Crystals that contain calcium, computed density and mean nearest-neighbour distance

For 14 crystals that contain calcium, density and mean nearest-neighbour distance were computed. The method was PET-MAD-S 1.6, and the program was UPET 0.3.1. The table shows the results. Unlike the other values, the mean atomic mass is fixed by the formula.

| crystal | density (g/cm³) | mean nearest-neighbour distance (Å) | mean atomic mass (u) |
|---|---|---|---|
| CaCdAu2 (Heusler) | 10.670 | 3.02 | 136.61 |
| Ca4CI4 (I4/mmm) | 4.253 | 2.95 | 75.55 |
| Ca3In2As4 (Pnnm) | 4.631 | 2.76 | 72.17 |
| SrCaGe (Pnma) | 3.647 | 3.12 | 66.78 |
| CaBr2 (Pnnm) | 3.348 | 2.90 | 66.63 |
| Ca4AsPI2 (C2/m) | 3.548 | 3.00 | 65.00 |
| CaMg2As2 (P-3m1) | 3.397 | 2.73 | 47.71 |
| Ca2P (R-3m) | 1.765 | 2.83 | 37.04 |
| CaMoO3 (cubic perovskite) | 5.045 | 2.13 | 36.80 |
| CaSi (Cmcm) | 2.380 | 2.77 | 34.08 |
| Ca2NCl (R-3m) | 2.832 | 2.57 | 32.40 |
| CaSi2 (Pnma) | 2.350 | 2.62 | 32.08 |
| Ca2N (R-3m) | 2.186 | 2.42 | 31.39 |
| CaH2 (Pnma) | 1.976 | 2.28 | 14.03 |

SrCaGe has the largest mean nearest-neighbour distance in the table, 3.12 Å. The smallest mean nearest-neighbour distance belongs to CaMoO3, with 2.13 Å. Sorted by mean atomic mass, the crystals show a mostly rising mean nearest-neighbour distance. A crystal with a higher mean atomic mass usually has a larger mean nearest-neighbour distance. Ca3In2As4 and Ca4AsPI2 break the trend. The mean atomic mass is higher for Ca3In2As4 (72.17 u) than for Ca4AsPI2 (65.00 u). The mean nearest-neighbour distance is smaller for Ca3In2As4 (2.76 Å) than for Ca4AsPI2 (3.00 Å). CaMoO3 and CaSi2 likewise do not follow the tendency. For CaMoO3, the mean atomic mass is 36.80 u. For CaSi2, it is 32.08 u. The mean nearest-neighbour distance is 2.13 Å for CaMoO3 and 2.62 Å for CaSi2. So CaMoO3 has the higher mean atomic mass, but its mean nearest-neighbour distance is smaller. Ca2P and CaMoO3 have nearly the same mean atomic mass, 37.04 u and 36.80 u. Their mean nearest-neighbour distance differs clearly: 2.83 Å against 2.13 Å.